## Density and mean nearest-neighbour distance of crystals that contain fluorine

For 7 crystals that contain fluorine, the density and mean nearest-neighbour distance were calculated with PBEsol in VASP. The results are listed in the table below. The mean atomic mass follows from the formula of each crystal and therefore does not depend on the calculations.

| crystal | density (g/cm³) | mean atomic mass (u) | mean nearest-neighbour distance (Å) |
|---|---|---|---|
| LiNbF6 (R-3) | 3.0 | 26.73 | 1.9167 |
| AlGaCu6F12 (R-3m) | 4.2 | 35.30 | 1.9182 |
| LuF3 (P-3c1) | 9.2 | 57.99 | 2.2219 |
| SrZnNF (P4/nmm) | 5.5 | 46.50 | 2.2732 |
| GeF2 (fluorite) | 4.6 | 36.88 | 2.3568 |
| HgPbF4 (P4/mmm) | 8.6 | 80.63 | 2.4462 |
| ScZn2Te3F (P-6m2) | 6.6 | 82.50 | 2.6445 |

No crystal in the table exceeds the mean nearest-neighbour distance of ScZn2Te3F, which is 2.6445 Å, and none falls below that of LiNbF6, which is 1.9167 Å. There is a general tendency for the mean nearest-neighbour distance to be larger where the mean atomic mass is higher. The tendency does not hold for LuF3 and GeF2. The mean atomic mass of LuF3, 57.99 u, is higher than that of GeF2, 36.88 u, but its mean nearest-neighbour distance, 2.2219 Å, is smaller than the 2.3568 Å of GeF2.